For 13 point defects in crystals that contain carbon we computed the distance to the site's neighbours, change in volume per atom and maximum gap near the Fermi level at the PBE level in the unnamed plane-wave code. The results are given in the following table.

```
crystal     crystal structure                      defect  mean distance to neighbours (Å)  change in volume (%)  max. gap near the Fermi level (eV)
HfSiC2                   P3m1  Al-doped, cell of 32 atoms                             2.07                   0.9                                 0.9
GeC                  wurtzite   P-doped, cell of 48 atoms                             1.85                  −0.6                                 2.3
SnC                    P6_3mc                    4.17% Ga                             2.10                  −0.9                                 0.7
Si4GeC5                  P3m1  Ga-doped, cell of 40 atoms                             2.01                   1.0                                 1.4
SiGe2Sn3C6                 Cm   B-doped, cell of 36 atoms                             1.83                  −2.4                                 1.1
Si3PbC4                  P3m1  Ta-doped, cell of 32 atoms                             2.07                  −1.6                                 0.8
C                     diamond   P-doped, cell of 54 atoms                             1.71                   2.9                                 3.7
SiC                    P6_3mc  Bi-doped, cell of 32 atoms                             2.18                   4.5                                 1.3
Si4SnC5                   R3m  Ge-doped, cell of 40 atoms                             2.00                   0.7                                 1.1
ScAl3C3              P6_3/mmc  Pb-doped, cell of 56 atoms                             2.25                   1.6                                 0.4
KCaCO3F                 P-6m2  Na-doped, cell of 28 atoms                             2.80                  −2.4                                 4.3
Si7GeC8                   R3m                     12.5% N                             1.93                  −0.6                                 0.9
Si7SnC8                   R3m                     3.12% B                             1.96                   0.6                                 0.6
```

Looking at the maximum gap near the Fermi level, Na-doped KCaCO3F comes out on top with 4.3 eV, and Pb-doped ScAl3C3 comes last with 0.4 eV. We see no clear link between the distance to the site's neighbours and the maximum gap near the Fermi level for these crystals. The mean maximum gap near the Fermi level is 1.0 eV for the group of 8 crystals that contain silicon, against 2.3 eV outside that group.